Below are 9 films with (110) faces that contain copper. For each, the table gives surface energy and mean nearest-neighbour distance, calculated with MEAM in LAMMPS.

| crystal | crystal structure | film | surface energy (J/m²) | mean nearest-neighbour distance (Å) |
|---|---|---|---|---|
| NiCu2(110) | fluorite | 11.4 Å | 1.00 | 2.3600 |
| CuPt(110) | P4mm | 7.7 Å | 1.93 | 2.5680 |
| Cu(110) | fcc | 19.3 Å | 1.41 | 2.5180 |
| NiCu(110) | CsCl type | 4.0 Å | 1.13 | 2.4708 |
| CoCu3(110) | P4/mmm | 3.5 Å | 1.47 | 2.4270 |
| CuPd(110) | CsCl type | 18.8 Å | 1.48 | 2.5222 |
| NiCu3(110) | Pmmm | 6.2 Å | 1.24 | 2.4936 |
| NiCu5(110) | C2/m | 9.8 Å | 1.47 | 2.4964 |
| CoCu2(110) | I4/mmm | 5.2 Å | 1.59 | 2.5042 |

Mean nearest-neighbour distance and surface energy tend to move together. Where the mean nearest-neighbour distance is larger, the surface energy is mostly higher. One exception is NiCu3(110) compared with CoCu3(110). The mean nearest-neighbour distance of NiCu3(110) is larger (2.4936 Å against 2.4270 Å). Its surface energy, 1.24 J/m², is still lower than the 1.47 J/m² of CoCu3(110). A mean surface energy of 1.21 J/m² holds for the 4 crystals that contain nickel. The remaining crystals average 1.58 J/m².